## Table of mean nearest-neighbour distance, minimum direct gap and electron affinity for films with (110) faces that contain chlorine

The table below gives the mean nearest-neighbour distance, minimum direct gap and electron affinity of 8 films with (110) faces that contain chlorine, as calculated with PBE in VASP.

\begin{tabular}{lrrrrr}
\hline
crystal & crystal structure & film & mean nearest-neighbour distance (Å) & minimum direct gap (eV) & electron affinity (eV) \\
\hline
SrCa2Cl2F4(110) & – & 10 Å, Cl at the surface & 2.4876 & 5.5 & 3.03 \\
AgCl(110) & rock salt & 11.9 Å & 2.7008 & 1.1 & 4.66 \\
Cs2PtBr4Cl2(110) & – & 8 Å, Cl at the surface & 2.7087 & 1.8 & 4.63 \\
NaCl(110) & – & 8 Å, Na at the surface & 2.7317 & 4.3 & 2.05 \\
Cs2KScCl6(110) & Fm-3m & 15.7 Å & 2.7814 & 3.8 & 2.72 \\
KNa2Cl3(110) & – & 8 Å, Na at the surface & 3.0960 & 3.4 & 2.64 \\
K2BrCl(110) & P4/mmm & 9.8 Å & 3.2210 & 4.6 & 1.51 \\
Rb2KCl3(110) & – & 8 Å, Rb at the surface & 3.3094 & 4.1 & 1.17 \\
\hline
\end{tabular}

- The electron affinity and the mean nearest-neighbour distance broadly run in opposite directions: the crystals with a larger electron affinity mostly have a smaller mean nearest-neighbour distance.
- An exception is seen with AgCl(110) and SrCa2Cl2F4(110): AgCl(110) has the larger electron affinity (4.66 eV against 3.03 eV), yet its mean nearest-neighbour distance (2.7008 Å) is larger than that of SrCa2Cl2F4(110) (2.4876 Å).
- The mean nearest-neighbour distance ranges from 2.4876 Å for SrCa2Cl2F4(110) to 3.3094 Å for Rb2KCl3(110).